Results for films with (100) faces: mean nearest-neighbour distance and surface energy

Using UPET 0.3.1, the mean nearest-neighbour distance and surface energy of 17 films with (100) faces were calculated with PET-OMat-S. The results are tabulated below.

| crystal | crystal structure | film | mean nearest-neighbour distance (Å) | surface energy (J/m²) |
|---|---|---|---|---|
| TaW5(100) | P2/m | 10.9 Å | 2.65 | 3.64 |
| WMo(100) | Cmmm | 7.9 Å | 2.65 | 3.59 |
| Ru5Si3(100) | Pbam | 7.8 Å | 2.41 | 2.41 |
| ZrTaIr2Si2(100) | Pmn2_1 | 3.9 Å | 2.51 | 2.24 |
| TiCu(100) | P4/nmm | 9.4 Å | 2.57 | 2.06 |
| FeNi(100) | C2/m | 12.3 Å | 2.46 | 2.05 |
| Al4Ni3Pt(100) | Cmmm | 14.6 Å | 2.50 | 2.02 |
| Ni2Pd(100) | Immm | 6.6 Å | 2.46 | 1.95 |
| Co4Pd3(100) | C2/m | 5.2 Å | 2.49 | 1.89 |
| NiGe(100) | Pnma | 10.6 Å | 2.37 | 1.63 |
| Ta2Ga3(100) | P4/m | 15.8 Å | 2.69 | 1.43 |
| NiPd2IrGe2(100) | P4/nmm | 3.7 Å | 2.46 | 1.31 |
| PdPtSi2(100) | Pmn2_1 | 7.2 Å | 2.40 | 1.31 |
| NbAs2(100) | C2/m | 16.3 Å | 2.64 | 1.15 |
| BaAl4(100) | I4/mmm | 9.1 Å | 2.85 | 0.69 |
| Si2GeC(100) | Pmn2_1 | 10.0 Å | 2.01 | 0.52 |
| SrLaBi(100) | I4/mmm | 7.3 Å | 3.40 | 0.51 |

The mean nearest-neighbour distance and the surface energy do not appear to be related in any clear way here. The crystals WMo(100) and NbAs2(100) have nearly the same mean nearest-neighbour distance (2.65 Å and 2.64 Å) but clearly different values of surface energy (3.59 J/m² and 1.15 J/m²).